The table lists elastic constant C11 and elastic constant C13 for 14 crystals of space group I4/mmm, calculated with r2SCAN in GPAW.

<table>
<tr><th>crystal</th><th>C11 (GPa)</th><th>C13 (GPa)</th></tr>
<tr><td>Si</td><td>151.1</td><td>44</td></tr>
<tr><td>WSi2</td><td>446.8</td><td>97</td></tr>
<tr><td>TiH2</td><td>221.3</td><td>129</td></tr>
<tr><td>NbP2</td><td>320.3</td><td>70</td></tr>
<tr><td>C</td><td>977.1</td><td>55</td></tr>
<tr><td>CaC2</td><td>105.8</td><td>19</td></tr>
<tr><td>Al2Ru</td><td>319.1</td><td>119</td></tr>
<tr><td>NbSi2</td><td>264.8</td><td>103</td></tr>
<tr><td>SrC2</td><td>90.8</td><td>16</td></tr>
<tr><td>NbAs2</td><td>263.0</td><td>74</td></tr>
<tr><td>Li2NiH4</td><td>99.4</td><td>6</td></tr>
<tr><td>BaCu2Se2</td><td>117.8</td><td>44</td></tr>
<tr><td>Li2PdH4</td><td>89.0</td><td>7</td></tr>
<tr><td>BaLi2Se2</td><td>89.9</td><td>22</td></tr>
</table>

- TiH2 has the highest elastic constant C13 (129 GPa), Li2NiH4 the lowest (6 GPa).
- The elastic constant C11 and the elastic constant C13 tend to rise together, with some exceptions.
- C and TiH2 run against this: C has the higher elastic constant C11 (977.1 GPa against 221.3 GPa), yet its elastic constant C13 is lower, 55 GPa against 129 GPa.
- Averaged over the 3 crystals that contain lithium, the elastic constant C13 is 12 GPa, against 70 GPa for the remaining ones.